We calculated outward shift of the neighbours, maximum shift of a host atom and maximum gap near the Fermi level for 11 point defects in crystals that contain indium with r2SCAN, using VASP, and put the results in the table below.

```
crystal       crystal structure                                                      defect  mean outward shift of neighbours (Å)  max. shift of a host atom (Å)  max. gap near the Fermi level (eV)
Al3Ga2In2Sb7                R3m           In-on-Al antisite (site 3 of 3), cell of 42 atoms                                  0.12                          0.144                                 0.4
Ga5In3N8                   P3m1           In-on-Ga antisite (site 5 of 5), cell of 48 atoms                                  0.16                          0.166                                 0.5
Al2In4SbAs5                  Cm          In-on-Al antisite (next to 4 As), cell of 36 atoms                                  0.14                          0.156                                 0.6
AlIn3N4                      Pm           Al-on-In antisite (site 2 of 3), cell of 32 atoms                                 -0.22                          0.233                                 0.9
ScInN2                     Amm2                  Sc vacancy (site 2 of 3), cell of 23 atoms                                  0.14                          0.189                                 1.1
AlGaIn6N8                  P3m1                   N vacancy (site 3 of 4), cell of 31 atoms                                 -0.04                          0.160                                 1.3
AlInAsP                      Cm  In-on-Al antisite (next to 1 As and 3 P), cell of 36 atoms                                  0.15                          0.148                                 1.6
Sc3Al2InN6                   C2           Sc-on-Al antisite (site 2 of 2), cell of 36 atoms                                  0.08                          0.088                                 1.6
ScInO3                      R3m                   O vacancy (site 1 of 3), cell of 34 atoms                                 -0.01                          0.033                                 1.9
Al2GaInN4                    Pm                         In-on-Ga antisite, cell of 32 atoms                                  0.15                          0.162                                 2.0
MgAlInO4                   Imma                         Al-on-In antisite, cell of 28 atoms                                 -0.19                          0.203                                 3.5
```

As far as this table goes, maximum shift of a host atom and outward shift of the neighbours look unrelated. The Al-on-In antisite in AlIn3N4 has the largest maximum shift of a host atom here, 0.233 Å. At the other end is the O vacancy in ScInO3, with 0.033 Å.